The table lists density of states near the Fermi level, mean nearest-neighbour distance and formation energy for 9 crystals that contain nickel, calculated with LDA in GPAW. Unlike the other quantities, the mean atomic mass requires no calculation of the crystal. It is fixed by the formula.

```
crystal       structure  DOS within 0.2 eV of the Fermi level (states/eV per atom)  mean nearest-neighbour distance (Å)  mean atomic mass (u)  formation energy (eV/atom)
NiGe             P6/mmm                                                        0.6                                 2.40                  65.7                      −0.295
NiCu2Sn              Pm                                                        0.4                                 2.55                  76.1                      −0.088
Al3NiRhRu          P4mm                                                        0.3                                 2.51                  57.3                      −0.827
Al2Ni             P-3m1                                                        0.4                                 2.43                  37.6                      −0.325
MgNiSb     half-Heusler                                                        0.5                                 2.57                  68.3                      −0.464
Al3NiIrRu          P4mm                                                        0.3                                 2.51                  72.2                      −0.781
NiMo2             P-3m1                                                        1.0                                 2.61                  83.5                       0.243
Al3Ni2Rh          P-3m1                                                        0.5                                 2.48                  50.2                      −0.786
CoNiC2           P4/mmm                                                        0.7                                 2.12                  35.4                       1.258
```

For the subset of 4 crystals that contain aluminium, the average density of states near the Fermi level is 0.4 states/eV per atom. The complementary subset averages 0.6 states/eV per atom. In general, where the density of states near the Fermi level is higher, the formation energy is higher too. MgNiSb and NiCu2Sn deviate from this tendency. MgNiSb has the higher density of states near the Fermi level of the two (0.5 states/eV per atom against 0.4 states/eV per atom), yet its formation energy is lower than that of NiCu2Sn (−0.464 eV/atom against −0.088 eV/atom).